The maximum atomic spin moments of 9 crystals of four elements were calculated with RPBE in GPAW 26.7.0, and the results are collected in the following table. Prior to these calculations, all structures were relaxed with PBE. Of the quantities in the table, the mean atomic mass alone is fixed by the formula and is not a calculated result.

<table>
<tr><th>crystal</th><th>mean atomic mass (u)</th><th>max. spin moment of an atom (μB)</th></tr>
<tr><td>MnH4Cl2O2 (C2/m)</td><td>18.0</td><td>4.443</td></tr>
<tr><td>MnH4Br2O2 (C2/m)</td><td>27.9</td><td>4.428</td></tr>
<tr><td>NaLi5MnCl8 (Immm)</td><td>26.4</td><td>4.357</td></tr>
<tr><td>LaFe2BiO6 (R3)</td><td>55.6</td><td>3.731</td></tr>
<tr><td>Co2Ni2CuPd (P3m1)</td><td>67.5</td><td>1.871</td></tr>
<tr><td>TiV2WO8 (Pm)</td><td>38.5</td><td>1.531</td></tr>
<tr><td>TiNbV2O8 (Pm)</td><td>30.9</td><td>1.416</td></tr>
<tr><td>CsKFe4As4 (Cmmm)</td><td>69.5</td><td>0.962</td></tr>
<tr><td>CaOsTeO2 (P4/mmm)</td><td>78.0</td><td>0.000</td></tr>
</table>

With 4.443 μB, MnH4Cl2O2 has the largest maximum atomic spin moment of all entries, whereas the maximum atomic spin moment of CaOsTeO2, 0.000 μB, is the smallest. A higher mean atomic mass is, for most entries, accompanied by a smaller maximum atomic spin moment. LaFe2BiO6 and TiNbV2O8 run counter to this tendency. With 55.6 u, LaFe2BiO6 has a higher mean atomic mass than TiNbV2O8 with 30.9 u, but a larger maximum atomic spin moment: 3.731 μB compared with 1.416 μB. Separating the 3 crystals that contain manganese from the others gives mean maximum atomic spin moments of 4.409 μB and 1.585 μB, respectively.